Table of gap between filled and empty levels and substitution energy, carbon-doped crystals that contain nitrogen

Listed here are 7 carbon-doped crystals that contain nitrogen together with their gap between filled and empty levels and substitution energy, each calculated with PBE in ABINIT.

| crystal | crystal structure | defect | gap between filled and empty levels (eV) | substitution energy (eV) |
|---|---|---|---|---|
| YSc2N3 | C2/m | C-doped, cell of 24 atoms | 0.00 | 3.7 |
| YScAlN3 | P3m1 | C-doped, cell of 24 atoms | 0.00 | 3.9 |
| Sc2InN3 | I4/mmm | C-doped, cell of 30 atoms | 0.00 | 3.2 |
| Hf3N4 | I-43d | C-doped, cell of 28 atoms | 0.00 | 3.2 |
| ScAlInN3 | P3m1 | C-doped, cell of 48 atoms | 0.00 | 3.8 |
| Ge2SiN4 | P2_1/m | C-doped, cell of 28 atoms | 0.49 | 2.8 |
| Si3N4 | I-43d | C-doped, cell of 28 atoms | 0.93 | 3.0 |

There is a general tendency for the substitution energy to be lower in crystals whose gap between filled and empty levels is larger. C-doped Si3N4 and C-doped Ge2SiN4 run against this tendency. C-doped Si3N4 has the larger gap between filled and empty levels of the two (0.93 eV against 0.49 eV), yet its substitution energy is higher (3.0 eV against 2.8 eV).

The defect energies are for neutral defects, with atoms exchanged against the pure elements.